The table gives calculated values for 10 crystals that contain scandium. It shows the transverse speed of sound, effective electron mass and minimum direct gap. We used PBEsol in the unnamed plane-wave code for all of them.

| crystal | structure | transverse speed of sound (km/s) | electron mass (mₑ) | minimum direct gap (eV) |
|---|---|---|---|---|
| Y2Sc2InN5 | C2/m | 4.48 | 0.4 | 1.220 |
| ScAlGa2O6 | R3 | 4.27 | 0.4 | 4.065 |
| Sc2GaIn2N5 | R-3m | 3.86 | 0.5 | 1.746 |
| NaScZn4N4 | P2/m | 3.78 | 0.1 | 0.865 |
| ScGaSiGeO7 | P1 | 3.78 | 0.4 | 3.874 |
| Li2ScInO4 | I-4m2 | 3.64 | 0.4 | 3.365 |
| ScGaCu2O4 | P-3m1 | 3.09 | 0.5 | 1.542 |
| ScAuC | P6_3mc | 2.33 | 0.5 | 0.490 |
| ScGaP2O8 | P-4 | 2.24 | 0.7 | 5.030 |
| ScCuTe2 | I-42d | 1.12 | 1.5 | 1.101 |

The transverse speed of sound and the effective electron mass tend to move in opposite directions. A crystal with a higher transverse speed of sound usually has a smaller effective electron mass. Sc2GaIn2N5 and Li2ScInO4 go against this trend. The transverse speed of sound of Sc2GaIn2N5 is higher (3.86 km/s against 3.64 km/s). But its effective electron mass is larger (0.5 mₑ against 0.4 mₑ). Y2Sc2InN5 and NaScZn4N4 do not follow the trend either. The effective electron mass of Y2Sc2InN5 (0.4 mₑ) is larger than the effective electron mass of NaScZn4N4 (0.1 mₑ). This is even though the transverse speed of sound of Y2Sc2InN5 (4.48 km/s) is higher than that of NaScZn4N4 (3.78 km/s). Taking only the 3 crystals that contain nitrogen, the mean transverse speed of sound is 4.04 km/s. Taking all the others, it is 2.92 km/s. Y2Sc2InN5 has the highest transverse speed of sound in the table, at 4.48 km/s. ScCuTe2 has the lowest transverse speed of sound, at 1.12 km/s.